## Crystals with the cubic Laves structure that contain germanium: volume per atom and density

The following 10 crystals with the cubic Laves structure that contain germanium are listed with their volume per atom and density, as calculated with PBE in the program VASP. Unlike the other columns, the mean atomic mass is not calculated but taken from the formula of each crystal.

\begin{tabular}{lrrr}
\hline
crystal & volume per atom (Å³) & density (g/cm³) & mean atomic mass (u) \\
\hline
Si2Ge & 16.43 & 4.3 & 42.93 \\
Ge2N & 16.78 & 5.3 & 53.09 \\
MgGe2 & 20.54 & 4.6 & 56.52 \\
SiGe2 & 19.34 & 5.0 & 57.78 \\
Ga2Ge & 19.78 & 5.9 & 70.69 \\
PdGe2 & 18.04 & 7.7 & 83.89 \\
Zr2Ge & 21.35 & 6.6 & 85.03 \\
CdGe2 & 21.65 & 6.6 & 85.89 \\
Ge2I & 24.75 & 6.1 & 90.72 \\
Au2Ge & 20.11 & 12.8 & 155.52 \\
\hline
\end{tabular}

The largest volume per atom in the table belongs to Ge2I (24.75 Å³), the smallest to Si2Ge (16.43 Å³). The volume per atom generally follows the mean atomic mass. A higher mean atomic mass usually comes with a larger volume per atom, though not in every case. PdGe2 and MgGe2 go against this tendency. The mean atomic mass of PdGe2 is higher (83.89 u against 56.52 u), while its volume per atom is smaller: 18.04 Å³ against 20.54 Å³.